**Minimum direct gap and volume per atom in crystals that contain mercury**

Listed here are 12 crystals that contain mercury with their minimum direct gap and volume per atom, as calculated with PBE in VASP. The column of mean atomic mass needs no calculation, since the formula fixes it.

| crystal | structure | mean atomic mass (u) | minimum direct gap (eV) | volume per atom (Å³) |
|---|---|---|---|---|
| Mg2BeHg2Te5 | R3m | 109.7 | 0.256 | 33.08 |
| Zn2HgTe3 | Imm2 | 119.0 | 0.294 | 31.75 |
| Cs2CdHgCl6 | Fm-3m | 79.2 | 0.476 | 30.93 |
| ZnHgSn2O6 | R3 | 59.9 | 0.616 | 12.95 |
| Mg2HgTe2Se | I-4m2 | 97.2 | 0.722 | 32.49 |
| Ca2CdHgS4 | P3m1 | 65.2 | 0.876 | 28.95 |
| CdHgC2S6 | R-3 | 52.9 | 0.912 | 21.26 |
| SrHgPI | Pmm2 | 111.5 | 0.987 | 35.71 |
| Be3HgS4 | P3m1 | 44.5 | 1.036 | 17.05 |
| K2TiHgTe4 | I-42m | 104.6 | 1.244 | 34.65 |
| Li6HgO4 | P4_2/nmc | 27.8 | 1.869 | 10.38 |
| K2HgO2 | I4/mmm | 62.2 | 2.094 | 22.59 |

The volume per atom ranges from 10.38 Å³ for Li6HgO4 to 35.71 Å³ for SrHgPI. On the whole, the mean atomic mass is higher where the volume per atom is larger.

K2TiHgTe4 has a larger volume per atom than Zn2HgTe3 (34.65 Å³ against 31.75 Å³), yet its mean atomic mass is lower: 104.6 u against 119.0 u. I compared the 3 crystals that contain oxygen with the remainder. Their mean volume per atom is 15.31 Å³, that of the others 29.54 Å³.